Crystals of space group I4/mmm: longitudinal speed of sound, elastic constant C13 and transverse speed of sound

For 16 crystals of space group I4/mmm, the table gives the longitudinal speed of sound, elastic constant C13 and transverse speed of sound. These are calculated values, obtained with PET-OMat-S in UPET 0.3.1.

| crystal | longitudinal speed of sound (km/s) | C13 (GPa) | transverse speed of sound (km/s) |
|---|---|---|---|
| BaMnPb2 | 2.279 | 16.0 | 1.18 |
| VAg8 | 3.476 | 79.0 | 1.54 |
| Cu4Ag3 | 3.929 | 107.2 | 1.69 |
| CoNi2Sn6 | 3.817 | 49.8 | 1.89 |
| CaLaIn2 | 3.518 | 33.6 | 1.97 |
| Co3Pd2Pt2 | 4.628 | 156.4 | 2.35 |
| InNi3 | 4.928 | 141.8 | 2.38 |
| AlCu8 | 4.980 | 119.9 | 2.46 |
| CoCu2 | 5.106 | 132.9 | 2.47 |
| Mg3H2Cl4 | 4.947 | 6.3 | 2.79 |
| PtRu4 | 5.740 | 194.1 | 3.22 |
| GaIn2N3 | 6.154 | 125.3 | 3.51 |
| YAl8Co4 | 6.973 | 49.8 | 4.10 |
| Nb2VCN2 | 7.777 | 116.5 | 4.25 |
| HfTi2CN2 | 7.642 | 121.8 | 4.53 |
| Ti2VCN2 | 9.563 | 130.8 | 5.63 |

By and large, the transverse speed of sound and the longitudinal speed of sound rise together here: where the transverse speed of sound is higher, the longitudinal speed of sound is usually higher too. There are exceptions, CaLaIn2 among them. Its transverse speed of sound (1.97 km/s) is higher than that of Cu4Ag3 (1.69 km/s), while its longitudinal speed of sound (3.518 km/s) is lower than that of Cu4Ag3 (3.929 km/s). A mean longitudinal speed of sound of 8.327 km/s is found for the 3 crystals that contain carbon, against 4.652 km/s for the remaining ones.